We calculate the minimum direct gaps of 8 crystals of four elements with rSCAN, running VASP, and collect the results in this table. The crystal structures come from an earlier relaxation with r2SCAN. The calculations do not produce the mean atomic mass. We compute it from the formula.

| crystal | minimum direct gap (eV) | mean atomic mass (u) |
|---|---|---|
| LuScSi2O7 (C2) | 5.358 | 35.28 |
| HfSi2GeO8 (P3) | 5.237 | 36.27 |
| Y6ScInN8 (P2/m) | 0.896 | 50.33 |
| ZrTiPb2O6 (R3m) | 3.152 | 64.95 |
| Zn3TeSeS (Imm2) | 1.584 | 72.46 |
| Sn4TeSe2S5 (Cm) | 0.350 | 76.72 |
| ZrHfPb2O6 (Pmm2) | 2.953 | 78.01 |
| HfPtSn2Se8 (C2/m) | 0.461 | 103.56 |

Crystals with a higher mean atomic mass mostly have a smaller minimum direct gap. Compare ZrHfPb2O6 with Y6ScInN8: ZrHfPb2O6 has a higher mean atomic mass (78.01 u against 50.33 u), and still its minimum direct gap is larger (2.953 eV against 0.896 eV). The 4 crystals that contain oxygen have a mean minimum direct gap of 4.175 eV. The others average 0.823 eV.